Using the unnamed code at the HSE06 level, we obtained the densities of states near the Fermi level of 13 crystals of space group Amm2 that contain silicon, as listed below. All calculations were performed on structures relaxed beforehand with r2SCAN. The column of mean atomic masses follows from the composition alone and required no calculation.

```
crystal    mean atomic mass (u)  DOS within 0.2 eV of the Fermi level (states/eV per atom)
Mo2Si3Ge                  58.13                                                       0.05
W2Si3Ge                   87.43                                                       0.06
WMoSi2Ge2                 80.20                                                       0.06
ZrTiSi4                   41.91                                                       0.16
TaWSi2Ge2                 94.37                                                       0.21
Ti3Ta3Si4                 79.88                                                       0.25
Ti3Nb3Si4                 53.47                                                       0.27
VWSi2Ge2                  72.70                                                       0.28
V2Si3Ge                   43.13                                                       0.34
TiTaSi4                   56.86                                                       0.35
Ti3W3Si4                  80.75                                                       0.46
Ti3Mo3Si4                 54.38                                                       0.51
La2SiGe                   94.63                                                       0.65
```

In the present data, mean atomic mass and density of states near the Fermi level vary largely independently of each other.

Whether each of these crystals can actually be made is not established by such calculations. Some are known only on paper.